This table collects calculated volume per atom and density for 15 crystals of two elements, obtained with PBEsol+D3(BJ) in the unnamed code. The mean atomic mass is not a calculated result but follows from the formula.

| crystal | structure | mean atomic mass (u) | volume per atom (Å³) | density (g/cm³) |
|---|---|---|---|---|
| Li2S | antifluorite | 15 | 14.2 | 1.8 |
| PbS | R3m | 120 | 24.7 | 8.0 |
| MoP | WC type | 63 | 13.7 | 7.7 |
| ZnS | zinc blende | 49 | 18.7 | 4.3 |
| LaSb | rock salt | 130 | 32.3 | 6.7 |
| PdTe2 | CdI2 type | 121 | 22.8 | 8.8 |
| LaSe | rock salt | 109 | 26.3 | 6.9 |
| TiNi | CsCl type | 53 | 12.6 | 7.0 |
| LuH2 | fluorite | 59 | 9.8 | 9.9 |
| NiSi2 | fluorite | 38 | 12.7 | 5.0 |
| CoO | rock salt | 37 | 9.6 | 6.5 |
| KBr | rock salt | 60 | 33.0 | 3.0 |
| WS2 | P6_3/mmc | 83 | 16.5 | 8.3 |
| GaSb3 | Fm-3m | 109 | 23.1 | 7.8 |
| In3Se | Cu3Au type | 106 | 24.1 | 7.3 |

In this table, mean atomic mass and volume per atom tend to rise together. The tendency does not hold for PdTe2 and KBr. With 121 u against 60 u, PdTe2 leads in mean atomic mass, while its volume per atom of 22.8 Å³ is smaller than the 33.0 Å³ of KBr.

Another counterexample is found in LuH2 and Li2S. With 59 u, LuH2 has a higher mean atomic mass than Li2S with 15 u, while its volume per atom (9.8 Å³) is smaller than that of Li2S (14.2 Å³). The volume per atom of LuH2 is 9.8 Å³ and that of KBr is 33.0 Å³, although their mean atomic mass is nearly the same: 59 u against 60 u.